I ran PET-MAD-S 1.6 calculations in UPET 0.3.1 on 12 crystals of space group R-3m, and the table below collects their Debye temperature and elastic constant C33. The column for mean atomic mass is derived from each formula, not computed.

| crystal | mean atomic mass (u) | elastic Debye temperature (K) | C33 (GPa) |
|---|---|---|---|
| Zn2Au3 | 144.33 | 140.48 | 166.7 |
| Li4AgI5 | 77.01 | 193.72 | 45.1 |
| CaP2C | 28.51 | 209.17 | 99.6 |
| Ni3Sn2Te2 | 95.53 | 220.01 | 77.2 |
| LiSbSe2 | 71.66 | 252.43 | 62.2 |
| TaMoSi2 | 83.27 | 355.78 | 211.8 |
| TiTaSi2 | 71.25 | 361.38 | 167.0 |
| Mg4Al3In | 36.62 | 369.06 | 103.4 |
| ZrMoN2 | 53.80 | 464.64 | 346.8 |
| Nb2SiC | 56.48 | 487.08 | 303.1 |
| Sc2Ga2InN5 | 41.42 | 624.25 | 447.1 |
| ScVC2 | 29.98 | 898.05 | 481.9 |

The highest Debye temperature in the table belongs to ScVC2, at 898.05 K, and the lowest to Zn2Au3, at 140.48 K. On the whole, the Debye temperature follows the elastic constant C33: a higher elastic constant C33 mostly comes with a higher Debye temperature. I note an exception in Zn2Au3 and LiSbSe2. The elastic constant C33 is 166.7 GPa for Zn2Au3 and 62.2 GPa for LiSbSe2, and the Debye temperature is 140.48 K and 252.43 K, so the Debye temperature of Zn2Au3 is lower.